# Densities of states near the Fermi level across crystals that contain bismuth

I ran LDA calculations in Elk on 10 crystals that contain bismuth, and the table below collects their densities of states near the Fermi level. Before these calculations, all structures were relaxed with PBEsol. The mean atomic mass needs no calculation. It is fixed by the formula.

```
crystal        structure  mean atomic mass (u)  DOS within 0.2 eV of the Fermi level (states/eV per atom)
PtBi           NiAs type                 202.0                                                       0.46
CsBi              P4/mmm                 170.9                                                       0.44
LuBi           rock salt                 192.0                                                       0.15
AlTlBi2           P4/mmm                 162.3                                                       0.48
SrZrPt2Bi2           R3m                 164.5                                                       0.15
LiBi              P4/mmm                 108.0                                                       0.32
InBiS2             P-6m2                  97.0                                                       0.23
LuPtBi      half-Heusler                 193.0                                                       0.07
TlAuBi2           P4/mmm                 204.8                                                       0.51
GaTlBi2           P4/mmm                 173.0                                                       0.45
```

Across this table, knowing the density of states near the Fermi level says little about the mean atomic mass.